The band gap, ionisation energy and mean nearest-neighbour distance of 14 films that contain oxygen were calculated with PBE by means of VASP 6.6.1. The values are reported in the table below.

\begin{tabular}{lrrrrr}
\hline
crystal & crystal structure & film & band gap (eV) & ionisation energy (eV) & mean nearest-neighbour distance (Å) \\
\hline
ZnCdO2(010) & Pmc2\_1 & 12.1 Å & 0.486 & 5.5 & 2.032 \\
ScAlO3(001) & Pnma & 9.9 Å & 3.512 & 6.3 & 1.930 \\
Li2O(110) & antifluorite & 14.7 Å & 3.449 & 4.9 & 1.975 \\
SiO2(100) & Pna2\_1 & 5.1 Å & 5.600 & 8.4 & 1.630 \\
AlGaO3(0001) & R-3 & 13.4 Å & 3.531 & 6.5 & 1.880 \\
LaInO3(001) & Pnma & 5.8 Å & 2.311 & 4.9 & 2.145 \\
Cs3Na6B3Se2O7(100) & – & 9 Å, Se at the surface & 1.611 & 3.3 & 1.991 \\
Bi2SO2(101) & I4/mmm & 11.1 Å & 1.714 & 4.8 & 2.331 \\
ZrHfO4(010) & Pc & 15.2 Å & 3.410 & 7.0 & 2.072 \\
La2MgTiO6(010) & P2\_1/c & 8.5 Å & 3.002 & 5.7 & 2.036 \\
ZrSO(100) & P4/nmm & 7.2 Å & 1.849 & 5.9 & 2.295 \\
CsNa2BO3(100) & – & 9 Å, O at the surface & 1.646 & 4.0 & 1.906 \\
TiO2(100) & C2/m & 5.9 Å & 3.299 & 7.9 & 1.854 \\
MgGeO3(001) & C2/c & 10.3 Å & 2.141 & 6.6 & 1.806 \\
\hline
\end{tabular}

In general, a higher ionisation energy is accompanied by a larger band gap, although the relation is not strict. An exception is provided by MgGeO3(001) and Li2O(110). The ionisation energy is higher for MgGeO3(001), at 6.6 eV compared with 4.9 eV, yet the band gap of MgGeO3(001) is smaller, at 2.141 eV compared with 3.449 eV. At one end of the range lies SiO2(100), with an ionisation energy of 8.4 eV, and at the other end lies Cs3Na6B3Se2O7(100), with an ionisation energy of 3.3 eV.